## Table of mean nearest-neighbour distance and surface energy for films with (10-11) faces

This entry covers 14 films with (10-11) faces. Their mean nearest-neighbour distance and surface energy were calculated with PET-MAD-S 1.6, using UPET.

```
crystal,crystal structure,film,mean nearest-neighbour distance (Å),surface energy (J/m²)
SrAg4As2(10-11),R-3m,7.9 Å,2.66,1.008
GeSb2Te4(10-11),R-3m,7.3 Å,2.82,0.207
In2S3(10-11),R-3c,5.5 Å,2.45,0.402
BaCd2Sb2(10-11),P-3m1,3.7 Å,2.95,0.365
Ba2N(10-11),R-3m,16.8 Å,2.67,0.310
BaSi2(10-11),CdI2 type,11.6 Å,2.71,0.488
PtTe(10-11),R-3m,10.1 Å,2.59,0.798
RhPb(10-11),P6/mmm,10.9 Å,2.72,1.036
Ag(10-11),R-3m,12.3 Å,2.87,0.957
CaZn2Sb2(10-11),P-3m1,6.8 Å,2.73,0.407
Zr(10-11),hcp,19.7 Å,3.11,1.775
GeP3(10-11),R-3m,10.3 Å,2.27,0.471
IrRu(10-11),P-3m1,9.1 Å,2.59,3.379
AlAg(10-11),R-3m,5.1 Å,2.64,0.935
```

Knowing the surface energy of a crystal in this table says little about its mean nearest-neighbour distance. The largest mean nearest-neighbour distance here is 3.11 Å, for Zr(10-11). The smallest is 2.27 Å, for GeP3(10-11).